## Films with (100) faces and their density of states near the Fermi level, surface energy and net spin moment per atom

Quantum ESPRESSO calculations with PBEsol supplied the density of states near the Fermi level, surface energy and net spin moment per atom of the 13 films with (100) faces tabulated below.

<table>
<tr><th>crystal</th><th>crystal structure</th><th>film</th><th>DOS within 0.2 eV of the Fermi level (states/eV per atom)</th><th>surface energy (J/m²)</th><th>net moment per atom (μB)</th></tr>
<tr><td>Co2NiCu(100)</td><td>I4/mmm</td><td>3.4 Å</td><td>1.2</td><td>2.39</td><td>1.1</td></tr>
<tr><td>NbVO4(100)</td><td>I-4m2</td><td>5.8 Å</td><td>0.3</td><td>0.81</td><td>0.2</td></tr>
<tr><td>NiCu(100)</td><td>C2/m</td><td>16.2 Å</td><td>1.1</td><td>2.00</td><td>0.1</td></tr>
<tr><td>CaMnSn(100)</td><td>P4/nmm</td><td>4.4 Å</td><td>1.2</td><td>0.96</td><td>1.3</td></tr>
<tr><td>RbMnTe2(100)</td><td>I-4m2</td><td>4.3 Å</td><td>0.3</td><td>0.36</td><td>1.0</td></tr>
<tr><td>Ni5Pd2(100)</td><td>C2/m</td><td>8.0 Å</td><td>1.8</td><td>2.53</td><td>0.6</td></tr>
<tr><td>CaCoNiP2(100)</td><td>I-4m2</td><td>3.8 Å</td><td>0.7</td><td>1.39</td><td>0.0</td></tr>
<tr><td>BaFe2S2O(100)</td><td>Pmmn</td><td>7.7 Å</td><td>0.5</td><td>0.50</td><td>1.1</td></tr>
<tr><td>FeCo2WP2(100)</td><td>Pmn2_1</td><td>3.6 Å</td><td>1.0</td><td>2.52</td><td>0.4</td></tr>
<tr><td>Ni2Cu(100)</td><td>I4/mmm</td><td>6.2 Å</td><td>1.5</td><td>2.46</td><td>0.4</td></tr>
<tr><td>MnAlGe(100)</td><td>P4/nmm</td><td>3.9 Å</td><td>0.8</td><td>1.62</td><td>1.0</td></tr>
<tr><td>VPt3(100)</td><td>I4/mmm</td><td>7.7 Å</td><td>1.1</td><td>2.64</td><td>0.2</td></tr>
<tr><td>FeCo2Ni(100)</td><td>I-4m2</td><td>3.5 Å</td><td>1.3</td><td>2.83</td><td>1.8</td></tr>
</table>

A higher surface energy goes, on the whole, with a higher density of states near the Fermi level. FeCo2WP2(100) runs against this tendency: its surface energy of 2.52 J/m² is higher than that of CaMnSn(100) (0.96 J/m²), yet its density of states near the Fermi level, 1.0 states/eV per atom, is lower than the 1.2 states/eV per atom of CaMnSn(100). A mean density of states near the Fermi level of 1.3 states/eV per atom holds for the 6 crystals that contain nickel. For the remaining crystals it is 0.7 states/eV per atom.